# Table of minimum direct gap, effective electron mass, mean nearest-neighbour distance and formation energy for crystals that contain germanium

For 10 crystals that contain germanium, the minimum direct gap, effective electron mass, mean nearest-neighbour distance and formation energy were calculated with PBEsol, using VASP 6.6.1, and the results are collected in the following table.

| crystal | structure | minimum direct gap (eV) | electron mass (mₑ) | mean nearest-neighbour distance (Å) | formation energy (eV/atom) |
|---|---|---|---|---|---|
| Ge2TeSe | R3m | 0.413 | 0.3 | 2.75 | -0.1614 |
| Li2GePbS4 | I-4 | 1.736 | 0.9 | 2.36 | -0.7375 |
| Zr2HfGeS8 | C222 | 0.528 | 0.4 | 2.44 | -1.0908 |
| Cs4GePb3Br12 | Im-3m | 1.148 | 0.2 | 3.09 | -1.3611 |
| ZrGe3O8 | C222 | 2.590 | 0.4 | 1.91 | -2.0970 |
| HfGe3O8 | Immm | 1.612 | 0.3 | 1.91 | -2.1808 |
| Hf2Ge3SnO9 | P3m1 | 3.163 | 0.6 | 2.00 | -2.2033 |
| HfGa4Si2GeO14 | Cm | 2.879 | 0.4 | 1.75 | -2.3396 |
| Si3GeO8 | P2 | 4.184 | 0.4 | 1.78 | -2.5047 |
| Li4Ti2SiGeO10 | P-4m2 | 3.752 | 2.2 | 1.78 | -2.6153 |

In general, a larger minimum direct gap goes together with a lower formation energy. Li2GePbS4 and Cs4GePb3Br12 form an exception: with minimum direct gap values of 1.736 eV and 1.148 eV, the formation energy of Li2GePbS4 (-0.7375 eV/atom) is higher than that of Cs4GePb3Br12 (-1.3611 eV/atom). Of the crystals listed, Si3GeO8 has the largest minimum direct gap, 4.184 eV, and Ge2TeSe the smallest, 0.413 eV.

Some of these crystals exist only on paper, and calculations of this kind do not show whether all of them can be made.